The table below gives the lattice parameter b, Poisson's ratio and maximum zone-centre phonon frequency without LO shift of 9 crystals of space group Immm, all calculated with EAM in LAMMPS 22 Jul 2025.

```
crystal	b (Å)	Poisson's ratio	max. phonon at Γ, no LO shift (cm⁻¹)
Fe2Ni3	3.588	0.326	288.7
Ag2Mo	4.261	0.371	169.9
NiAg2	3.882	0.356	187.1
Co2NiCu2	3.580	0.312	292.1
Ni2Pd	3.599	0.345	244.0
CoMo3	4.416	0.288	268.9
Fe2NiCu2	3.648	0.357	272.8
Ni5Pd2	3.565	0.336	278.9
Fe3Co	4.030	0.318	319.4
```

Crystals with a higher maximum zone-centre phonon frequency without LO shift tend to have a lower Poisson's ratio, although the relation is not strict. One exception is Fe2Ni3: its maximum zone-centre phonon frequency without LO shift of 288.7 cm⁻¹ is higher than the 268.9 cm⁻¹ of CoMo3, but its Poisson's ratio, 0.326, is higher than that of CoMo3, 0.288.